Using PBE as implemented in VASP 6.6.1, we computed the formation energy and minimum direct gap of 18 crystals that contain oxygen, and the table shows them side by side.

| crystal | structure | formation energy (eV/atom) | minimum direct gap (eV) |
|---|---|---|---|
| MgZn3Cd2O6 | Cm | -1.477 | 0.582 |
| Mg4Zn3O7 | Imm2 | -2.116 | 2.252 |
| TaBrO2 | P4/mmm | -2.132 | 1.988 |
| SiGeSnPbO8 | P2 | -1.554 | 0.514 |
| LaYTa2O8 | P2 | -3.264 | 4.168 |
| Cs2BiPO4 | C2 | -1.496 | 1.881 |
| ZrSiO4 | C222_1 | -2.997 | 4.751 |
| TaSbO5 | C2/m | -2.045 | 1.860 |
| HfPbO2F2 | R3m | -2.817 | 3.622 |
| LaScTiSnO6 | F-43m | -2.821 | 2.487 |
| ZrHf2GeO8 | P-4m2 | -2.885 | 1.059 |
| Ba2YNbO6 | Fm-3m | -3.140 | 3.019 |
| YTaO4 | C2/c | -3.280 | 4.197 |
| TiZn2GeO6 | R3 | -1.947 | 2.719 |
| Li7InO4 | C2/m | -1.429 | 1.288 |
| Zr3Ti2O10 | I4/mmm | -3.104 | 1.448 |
| KScTaAlO6 | P4mm | -2.757 | 2.487 |
| Sr2InAgO4 | P4/mmm | -1.792 | 1.605 |

Of all the crystals listed, ZrSiO4 has the largest minimum direct gap (4.751 eV) and SiGeSnPbO8 the smallest minimum direct gap (0.514 eV). As a rule, though not without exceptions, the minimum direct gap is smaller where the formation energy is higher. The rule does not hold for every pair. TiZn2GeO6 has a higher formation energy than Zr3Ti2O10 (-1.947 eV/atom against -3.104 eV/atom), yet a larger minimum direct gap (2.719 eV against 1.448 eV). Averaged over the 3 crystals that contain yttrium, the minimum direct gap comes to 3.795 eV. For the others it is 2.036 eV.